**Table of net spin moment per atom and volume per atom for crystals of space group R-3m**

Below are net spin moment per atom and volume per atom for 13 crystals of space group R-3m. Every value comes from PBE calculations done in VASP.

```
crystal,net moment per atom (μB),volume per atom (Å³)
Fe3Bi3S8,0.92,23.1
ScIn3Fe2S8,0.57,21.5
NdCuO2,0.75,17.2
MnS,0.00,16.9
Mn5In4Pd10Sb,1.06,16.6
Y3Co2Ni7,0.32,14.4
Fe3AuSi6,0.00,13.9
Y2Fe5Co12,1.54,12.9
V6FeNi6,0.07,11.9
GaFe4Co8Si3,1.36,11.3
CrFe11Si4,0.80,10.9
HfCo3B2,0.00,10.1
MgNiO2,0.50,9.4
```

Of all entries, Fe3Bi3S8 comes out with the largest volume per atom (23.1 Å³) and MgNiO2 with the smallest volume per atom (9.4 Å³). Plotted against each other, volume per atom and net spin moment per atom scatter without a clear trend in this set. Among the 3 crystals that contain sulfur, the mean volume per atom comes to 20.5 Å³, while the others have a mean of 12.9 Å³.